## Rubidium-doped crystals: distance to the site's neighbours and change in volume per atom

This data set contains 10 rubidium-doped crystals. For each, VASP 6.6.1 with r2SCAN provides the calculated distance to the site's neighbours and change in volume per atom.

| crystal | crystal structure | defect | mean distance to neighbours (Å) | change in volume (%) |
|---|---|---|---|---|
| CsHg2 | cubic Laves | Rb-doped, cell of 24 atoms | 3.92 | −1.052 |
| K4HgP2 | R-3m | Rb-doped, cell of 28 atoms | 3.70 | 0.846 |
| K2AuBr4 | P4/mmm | Rb-doped, cell of 28 atoms | 3.48 | 1.327 |
| BaRh2 | cubic Laves | Rb-doped, cell of 24 atoms | 3.33 | 0.168 |
| K2ZrO3 | Pnma | Rb-doped, cell of 24 atoms | 2.93 | 1.399 |
| KH | rock salt | Rb-doped, cell of 32 atoms | 2.91 | 1.266 |
| KMgF3 | cubic perovskite | Rb-doped, cell of 35 atoms | 2.84 | 0.897 |
| KHF2 | I4/mcm | Rb-doped, cell of 32 atoms | 2.82 | 2.068 |
| K3NbO8 | I-42m | Rb-doped, cell of 48 atoms | 2.81 | 1.332 |
| CaClF | P4/nmm | Rb-doped, cell of 24 atoms | 2.72 | 5.798 |

The change in volume per atom and the distance to the site's neighbours tend to move in opposite directions: a larger change in volume per atom usually comes with a smaller distance to the site's neighbours. Compare Rb-doped K2AuBr4 with Rb-doped KMgF3: Rb-doped K2AuBr4 has a larger change in volume per atom (1.327 % against 0.897 %), and still its distance to the site's neighbours is larger (3.48 Å against 2.84 Å).